Here are mean nearest-neighbour distance and maximum zone-centre phonon frequency without LO shift for 10 crystals of three elements. All values come from PBEsol calculations run in GPAW.

```
crystal,structure,mean nearest-neighbour distance (Å),"max. phonon at Γ, no LO shift (cm⁻¹)"
BSbO4,I4_1/amd,1.58,961.87
ScInO3,R3c,2.07,626.22
HfTa3C4,Pmmm,2.23,686.11
Ga4AsP3,P-4m2,2.39,380.69
Zn2TeS,P3m1,2.40,298.87
Cs2PdCl4,P4/mmm,2.64,325.82
Cd5Te4Se,R3m,2.75,183.45
BaLi2Ga2,I4/mmm,2.76,316.22
TiWTe8,P422,2.81,241.79
Li2InCd,F-43m,2.88,323.73
```

Of all crystals in the table, BSbO4 has the highest maximum zone-centre phonon frequency without LO shift (961.87 cm⁻¹) and Cd5Te4Se the lowest maximum zone-centre phonon frequency without LO shift (183.45 cm⁻¹). There is a general tendency for a larger mean nearest-neighbour distance to come with a lower maximum zone-centre phonon frequency without LO shift. Not every pair follows it. For Li2InCd the mean nearest-neighbour distance is 2.88 Å and for Cd5Te4Se it is 2.75 Å, but the maximum zone-centre phonon frequency without LO shift of Li2InCd (323.73 cm⁻¹) is higher than that of Cd5Te4Se (183.45 cm⁻¹). Mean maximum zone-centre phonon frequency without LO shift: 241.37 cm⁻¹ for the 3 crystals that contain tellurium, 517.24 cm⁻¹ for all others.